**Density of states near the Fermi level, degree of spin polarisation near the Fermi level and net spin moment per atom computed for crystals of three elements**

For 8 crystals of three elements, the table reports density of states near the Fermi level, degree of spin polarisation near the Fermi level and net spin moment per atom as obtained from calculations with r2SCAN+rVV10. These calculations were carried out in VASP. The atomic positions and cell shapes had been optimised with PBE in advance. The mean atomic mass is included for reference. It is obtained from the formula rather than computed.

<table>
<tr><th>crystal</th><th>structure</th><th>DOS within 0.2 eV of the Fermi level (states/eV per atom)</th><th>degree of spin polarisation (%)</th><th>net moment per atom (μB)</th><th>mean atomic mass (u)</th></tr>
<tr><td>FeCoB2</td><td>Amm2</td><td>0.547</td><td>31.2</td><td>0.28</td><td>34.1</td></tr>
<tr><td>LiNi3C</td><td>Pm-3m</td><td>0.599</td><td>47.4</td><td>0.18</td><td>39.0</td></tr>
<tr><td>YFe2B2</td><td>I4/mmm</td><td>0.489</td><td>43.4</td><td>0.38</td><td>44.4</td></tr>
<tr><td>Nb2CrN3</td><td>Immm</td><td>0.418</td><td>28.7</td><td>0.47</td><td>46.6</td></tr>
<tr><td>ZrNbMn</td><td>Imma</td><td>0.820</td><td>8.2</td><td>0.30</td><td>79.7</td></tr>
<tr><td>Ru4SiGe</td><td>P-6m2</td><td>0.889</td><td>48.2</td><td>0.43</td><td>84.2</td></tr>
<tr><td>CoCu2Au</td><td>F-43m</td><td>0.379</td><td>26.2</td><td>0.51</td><td>95.7</td></tr>
<tr><td>Ni2PdPt</td><td>I4/mmm</td><td>1.168</td><td>70.8</td><td>0.62</td><td>104.7</td></tr>
</table>

Of the crystals listed, Ni2PdPt has the largest net spin moment per atom, at 0.62 μB. The smallest net spin moment per atom belongs to LiNi3C, at 0.18 μB. In most cases, a larger net spin moment per atom goes with a higher mean atomic mass. A counterexample is found in FeCoB2 and LiNi3C. With 0.28 μB against 0.18 μB, FeCoB2 has the larger net spin moment per atom. With 34.1 u against 39.0 u, its mean atomic mass is still lower than that of LiNi3C.